The data cover 8 single layers. For each one the table gives the electron affinity and ionisation energy. We calculated them with PBE, using GPAW with local orbitals.

| crystal | electron affinity (eV) | ionisation energy (eV) |
|---|---|---|
| PbS | 2.66 | 4.117 |
| Pb2SO | 2.68 | 4.003 |
| Mo3Te4Se2 | 3.73 | 4.899 |
| MoSe2 | 3.89 | 5.314 |
| GeBiSbTe4 | 3.95 | 4.861 |
| In2BiSbTe6 | 4.91 | 4.997 |
| Ti2Te3Se | 5.12 | 5.167 |
| ZrPb3S8 | 6.49 | 6.511 |

In most cases, the electron affinity is larger where the ionisation energy is higher. This is a tendency, not a rule. Compare MoSe2 and In2BiSbTe6. MoSe2 has the higher ionisation energy, 5.314 eV against 4.997 eV. But its electron affinity is smaller, 3.89 eV against 4.91 eV. ZrPb3S8 has the largest electron affinity in the table, 6.49 eV. PbS has the smallest electron affinity, 2.66 eV.